### Calculated density of states near the Fermi level and net spin moment per atom of films with (010) faces

Using PBEsol as implemented in the unnamed plane-wave code, the density of states near the Fermi level and net spin moment per atom of 12 films with (010) faces were calculated. The results are shown below.

| crystal | crystal structure | film | DOS within 0.2 eV of the Fermi level (states/eV per atom) | net moment per atom (μB) |
|---|---|---|---|---|
| Ti2VSi2Ge(010) | – | 9 Å, V at the surface | 0.78 | 0.2 |
| Fe2Sb3As(010) | – | 13 Å, As at the surface | 0.63 | 0.2 |
| Mn3As2(010) | C2/m | 3.5 Å | 0.68 | 1.6 |
| Co2Pd4Si3(010) | Amm2 | 15.5 Å | 0.64 | 0.1 |
| Zr4CrN5(010) | Immm | 6.8 Å | 0.34 | 0.3 |
| ScMnNi2P2(010) | Pmc2_1 | 6.9 Å | 0.65 | 0.5 |
| Y2Mn2AlSb(010) | Amm2 | 7.9 Å | 0.85 | 0.8 |
| CrIn2TeO8(010) | Cmmm | 10.3 Å | 0.31 | 0.2 |
| Fe6Co5Ni(010) | Cmmm | 17.8 Å | 0.88 | 2.1 |
| TaVO4(010) | Cmmm | 13.3 Å | 0.53 | 0.3 |
| CoPt2Rh(010) | C2/m | 8.1 Å | 1.63 | 0.8 |
| FeCoNi(010) | Imm2 | 5.3 Å | 1.24 | 1.8 |

In general, the density of states near the Fermi level tends to be higher where the net spin moment per atom is larger, though not in every case. Zr4CrN5(010) goes against this trend. Its net spin moment per atom is larger than that of Co2Pd4Si3(010), 0.3 μB against 0.1 μB. Yet its density of states near the Fermi level is lower, 0.34 states/eV per atom against 0.64 states/eV per atom.